## Crystals of space group Pmma: band gap, volume per atom and density

The table lists the band gap, volume per atom and density of 9 crystals of space group Pmma, all calculated with r2SCAN+rVV10 in VASP 6.6.1.

| crystal | band gap (eV) | volume per atom (Å³) | density (g/cm³) |
|---|---|---|---|
| LaHfNO2 | 1.668 | 13.9 | 8.68 |
| WMoSe4 | 0.999 | 20.7 | 7.95 |
| Te | 0.000 | 32.2 | 6.58 |
| ReSnS4 | 0.000 | 20.3 | 5.92 |
| Se | 0.000 | 23.8 | 5.51 |
| Li2BiSbS4 | 0.000 | 20.5 | 4.78 |
| GaBN2 | 2.601 | 11.6 | 3.87 |
| ScBN2 | 0.620 | 10.0 | 3.47 |
| AlBN2 | 2.823 | 11.6 | 2.36 |

The band gap and the volume per atom broadly run against each other: crystals whose band gap is larger mostly have a smaller volume per atom. A departure from this is found for LaHfNO2 and ScBN2. Although the band gap of LaHfNO2 is larger (1.668 eV versus 0.620 eV), its volume per atom is larger (13.9 Å³ versus 10.0 Å³). The same holds for WMoSe4 relative to ReSnS4. Its band gap is larger (0.999 eV against 0.000 eV), while its volume per atom is larger (20.7 Å³ against 20.3 Å³). Averaged over the 4 crystals that contain nitrogen, the band gap is 1.928 eV, against 0.200 eV for the others.